## Maximum gap near the Fermi level and distance to the site's neighbours of point defects in crystals that contain aluminium

The table lists maximum gap near the Fermi level and distance to the site's neighbours for 10 point defects in crystals that contain aluminium, all computed with PBEsol in the unnamed code.

```
crystal,crystal structure,defect,max. gap near the Fermi level (eV),mean distance to neighbours (Å)
AlN,rock salt,12.5% C,3.6,2.0392
ScAl2InN4,I-4,"Zr-doped, cell of 32 atoms",2.4,2.0832
Ba3AlAs3,Cmce,"K-doped, cell of 28 atoms",0.7,3.4446
Al5GaAs3P3,P3m1,"Pb-doped, cell of 48 atoms",0.4,2.6457
BaLaAlS4,P2_1/m,"Sc-doped, cell of 28 atoms",1.6,2.6665
AlGa4InAs2P4,Cm,"Se-doped, cell of 36 atoms",1.1,2.5577
AlCuO2,P6_3/mmc,"H-doped, cell of 32 atoms",1.8,1.9463
AlGa6InN8,Pm,6.25% C,1.4,1.9580
AlBN2,P3m1,8.33% Si,3.9,1.8417
LaAlO3,R-3c,7.14% P,3.6,1.7283
```

The distance to the site's neighbours ranges from 1.7283 Å for LaAlO3 with 7.14% P to 3.4446 Å for K-doped Ba3AlAs3. Crystals with a larger maximum gap near the Fermi level mostly have a smaller distance to the site's neighbours.

AlN with 12.5% C breaks the pattern relative to H-doped AlCuO2, with a larger maximum gap near the Fermi level (3.6 eV vs 1.8 eV) but a larger distance to the site's neighbours (2.0392 Å vs 1.9463 Å). Another exception is Zr-doped ScAl2InN4 against AlGa6InN8 with 6.25% C. The maximum gap near the Fermi level of Zr-doped ScAl2InN4 is larger, 2.4 eV against 1.4 eV, but its distance to the site's neighbours of 2.0832 Å is larger than the 1.9580 Å of AlGa6InN8 with 6.25% C. Averaged over the 3 crystals that contain arsenic, the distance to the site's neighbours is 2.8827 Å, against 2.0376 Å for the rest.